For 15 point defects in crystals that contain tellurium we calculated the change in volume per atom and distance to the site's neighbours with r2SCAN+D3(BJ) in the unnamed code, and the table collects the results.

```
crystal      crystal structure                      defect  change in volume (%)  mean distance to neighbours (Å)
Mo4Te3S5                  P3m1  Ta-doped, cell of 48 atoms                  0.02                             2.73
ZrHfTe2Se2                P3m1   I-doped, cell of 24 atoms                  1.35                             2.97
In3Te4                    R-3m  Sn-doped, cell of 28 atoms                  0.56                             3.06
InSb3Te6                   R3m   I-doped, cell of 40 atoms                  1.40                             3.21
Hf2TeSe2S                 P3m1                      25% Br                 −1.24                             2.77
SiTe2                CdI2 type                    11.1% Al                  0.00                             2.76
CdHg2Te2Se                P3m1  As-doped, cell of 24 atoms                 −1.03                             2.58
Ga2Tl2TeSe3                R3m                    16.7% Sb                  0.32                             2.60
Cd4Te3S                   Pmm2  Sb-doped, cell of 32 atoms                  1.16                             3.02
Bi2TeI                    R-3m                      25% Cl                 −1.23                             2.83
Hf3Te2                  I4/mmm                     5.56% S                 −0.99                             2.63
InTe                  P6_3/mmc  As-doped, cell of 32 atoms                 −1.93                             2.62
Al2GaTe3                  C2/m  Cd-doped, cell of 36 atoms                  0.43                             2.80
TeSe                        P2                    8.33% Sb                 −1.84                             2.67
Zr2TeSe2S                 P3m1  Bi-doped, cell of 36 atoms                  0.26                             2.97
```

- The change in volume per atom and the distance to the site's neighbours mostly go up together here. Where the change in volume per atom is larger, the distance to the site's neighbours is usually larger too.
- Not every pair fits. For Ga2Tl2TeSe3 with 16.7% Sb the change in volume per atom is 0.32 % and for Hf2TeSe2S with 25% Br it is −1.24 %, so Ga2Tl2TeSe3 with 16.7% Sb is ahead there. Its distance to the site's neighbours, however, is smaller: 2.60 Å for Ga2Tl2TeSe3 with 16.7% Sb, 2.77 Å for Hf2TeSe2S with 25% Br.
- If you scan the change in volume per atom column, the top value belongs to I-doped InSb3Te6 with 1.40 % and the bottom value to As-doped InTe with −1.93 %.